## Crystals that contain tin: band gaps

Here we collect the band gaps of 15 crystals that contain tin. The values come from calculations with HSE06, run in VASP 6.6.1. The geometries come from an earlier relaxation with PBEsol. The formula alone gives the mean atomic mass. No calculation is needed for it.

```
crystal          structure  band gap (eV)  mean atomic mass (u)
Sr2TiSnO6             I4/m            4.7                    44
SnSiO4            I4_1/amd            4.1                    35
Cs2SnCl6             Fm-3m            4.0                    66
Ti2SnPbO6            Fm-3m            2.3                    52
Ba2SnS3              P-3m1            2.1                    82
TiSnO3                P4mm            2.0                    43
ZrSnSe4                I-4            1.6                    88
Cs2GeSnBrCl5          Pmmm            0.7                    71
Ge2Sn2TeSeS2            P1            0.7                    82
SnPb2Te2Se           P-3m1            0.6                   145
Rb2GeSnBr6          P4/mmm            0.3                    84
GeSn3Te4               R3m            0.2                   117
HfSnSO                P3m1            0.0                    86
LiSnBi        half-Heusler            0.0                   112
CoSn                P6/mmm            0.0                    89
```

A mean band gap of 3.0 eV holds for the 3 crystals that contain titanium. The other crystals have a mean band gap of 1.2 eV. The band gap tends to fall as the mean atomic mass rises. When the mean atomic mass is higher, the band gap is mostly smaller.

An exception is SnPb2Te2Se. Its mean atomic mass of 145 u is higher than the 86 u of HfSnSO. Its band gap of 0.6 eV is larger than the 0.0 eV of HfSnSO. Cs2SnCl6 likewise goes against the tendency when set beside TiSnO3. Its mean atomic mass of 66 u exceeds the 43 u of TiSnO3. However, the band gap of Cs2SnCl6 is larger: 4.0 eV, against 2.0 eV for TiSnO3.